The table lists the minimum direct gap and electron affinity of 12 films that contain zinc, which we calculate with PBE0@PBE in GPAW 26.7.0. A relaxation with PBE provides the crystal structures for these calculations.

<table>
<tr><th>crystal</th><th>crystal structure</th><th>film</th><th>minimum direct gap (eV)</th><th>electron affinity (eV)</th></tr>
<tr><td>LiZnP(110)</td><td>half-Heusler</td><td>6.1 Å</td><td>2.78</td><td>2.95</td></tr>
<tr><td>ZnBe3O4(010)</td><td>Amm2</td><td>6.8 Å</td><td>2.85</td><td>3.28</td></tr>
<tr><td>ZnCd2Te2S(010)</td><td>Cm</td><td>8.8 Å</td><td>3.05</td><td>3.40</td></tr>
<tr><td>MgZnCd2Te4(010)</td><td>Cm</td><td>6.9 Å</td><td>3.09</td><td>3.14</td></tr>
<tr><td>ZnO(10-10)</td><td>wurtzite</td><td>8.5 Å</td><td>3.35</td><td>4.42</td></tr>
<tr><td>ZnSiN2(11-20)</td><td>R3m</td><td>6.2 Å</td><td>3.47</td><td>3.59</td></tr>
<tr><td>ZnCdTe2(11-20)</td><td>R3m</td><td>4.5 Å</td><td>3.55</td><td>2.75</td></tr>
<tr><td>CdZnS2(11-20)</td><td>R3m</td><td>6.0 Å</td><td>3.73</td><td>3.36</td></tr>
<tr><td>Zn3SO2(110)</td><td>Cmc2_1</td><td>10.4 Å</td><td>3.84</td><td>4.15</td></tr>
<tr><td>ZnS(10-10)</td><td>wurtzite</td><td>13.3 Å</td><td>4.05</td><td>3.19</td></tr>
<tr><td>MgZnO2(110)</td><td>P4/mmm</td><td>8.6 Å</td><td>4.74</td><td>2.78</td></tr>
<tr><td>MgZnF4(100)</td><td>Cmmm</td><td>6.7 Å</td><td>7.55</td><td>3.98</td></tr>
</table>

For these crystals, the electron affinity tells us little about the minimum direct gap: the two show no clear relation. The electron affinity is largest for ZnO(10-10), at 4.42 eV, and smallest for ZnCdTe2(11-20), at 2.75 eV.